Below are density, formation energy and band gap of 8 crystals that contain chlorine. All values were calculated with PBE in CP2K 2026.2.

| crystal | structure | density (g/cm³) | formation energy (eV/atom) | band gap (eV) |
|---|---|---|---|---|
| LiCl | NiAs type | 1.95 | −1.748 | 5.126 |
| Cs2LiScCl6 | R-3m | 3.00 | −2.156 | 3.779 |
| Sr2Sn2As3Cl3 | Cm | 4.18 | −1.027 | 0.000 |
| Al7CCl12 | R-3 | 2.36 | −0.905 | 0.000 |
| Pd2NCl | P4_2 | 5.47 | 0.353 | 0.000 |
| Cs3KTa2Cl12 | P-4m2 | 3.46 | −1.745 | 0.000 |
| TaBiN2Cl2 | Cmmm | 7.07 | −0.466 | 0.000 |
| Zn2SnPCl3 | P4/mmm | 4.01 | −0.568 | 0.000 |

The density and the formation energy tend to rise together: a higher density mostly comes with a higher formation energy. An exception: Cs3KTa2Cl12 has a higher density than Al7CCl12 (3.46 g/cm³ against 2.36 g/cm³), while its formation energy is lower (−1.745 eV/atom against −0.905 eV/atom). TaBiN2Cl2 has the highest density in the table, 7.07 g/cm³, and LiCl the lowest, 1.95 g/cm³.

Measured band gaps are usually larger than those calculated with PBE. PBE usually gives volumes slightly larger than measured, and so densities slightly too low.